### Crystals of space group P2_12_12_1, computed maximum atomic spin moment and band gap on the k-point mesh

Calculations with r2SCAN in VASP gave maximum atomic spin moment and band gap on the k-point mesh for 10 crystals of space group P2_12_12_1. The results are listed below. These calculations start from structures relaxed with another method, PBE+U. Zero stands for any gap under 0.1 eV. The mean atomic mass is not a calculated result. It follows from the formula.

```
crystal,mean atomic mass (u),max. spin moment of an atom (μB),gap on the k-point mesh (eV)
KSrVO4,34.5,0.0,3.9
RbSrVO4,41.1,0.0,3.9
CsSrVO4,47.9,0.0,4.0
NaNiSiO4,24.8,2.0,1.4
SrLaCrO4,48.9,2.8,1.7
NaFe2AgO3,41.5,3.6,0.0
SrMnF5,33.9,3.8,1.4
MnFeAg2O3,53.5,4.4,0.0
SrMnSiO4,33.5,4.5,3.0
Mn2GeO4,35.2,4.6,1.3
```

Split the table by whether the crystals contain vanadium. The 3 that do have a mean maximum atomic spin moment of 0.0 μB. The others have a mean of 3.7 μB. Where the maximum atomic spin moment is larger, the band gap on the k-point mesh is mostly smaller. SrMnSiO4 and NaFe2AgO3 break the trend. The maximum atomic spin moment is larger for SrMnSiO4 (4.5 μB) than for NaFe2AgO3 (3.6 μB). The band gap on the k-point mesh is larger for SrMnSiO4 (3.0 eV) than for NaFe2AgO3 (0.0 eV).